Densities of states near the Fermi level for a set of crystals of space group I4/mcm

Given below are densities of states near the Fermi level of 7 crystals of space group I4/mcm, as calculated with r2SCAN+rVV10 using VASP. Prior to these calculations, all structures had been relaxed with r2SCAN. The mean atomic mass column is fixed by composition and is not a result of the calculations.

| crystal | DOS within 0.2 eV of the Fermi level (states/eV per atom) | mean atomic mass (u) |
|---|---|---|
| Al2Cu | 0.3 | 39.17 |
| RhPb2 | 0.5 | 172.44 |
| Hf2Ir | 0.8 | 183.07 |
| Hf2Ni | 0.8 | 138.56 |
| Ta2Ni | 0.9 | 140.20 |
| Zr2Ni | 0.9 | 80.38 |
| Ti2Ni | 1.3 | 51.48 |

Of all entries, Ti2Ni has the highest density of states near the Fermi level (1.3 states/eV per atom) and Al2Cu the lowest (0.3 states/eV per atom). In this table, the mean atomic mass does not follow the density of states near the Fermi level in any clear way. The 4 crystals that contain nickel have a mean density of states near the Fermi level of 1.0 states/eV per atom, the others a mean of 0.5 states/eV per atom. Down one group of the periodic table, with all else fixed, the density of states near the Fermi level decreases steadily: Ti2Ni 1.3 states/eV per atom, Zr2Ni 0.9 states/eV per atom, Hf2Ni 0.8 states/eV per atom.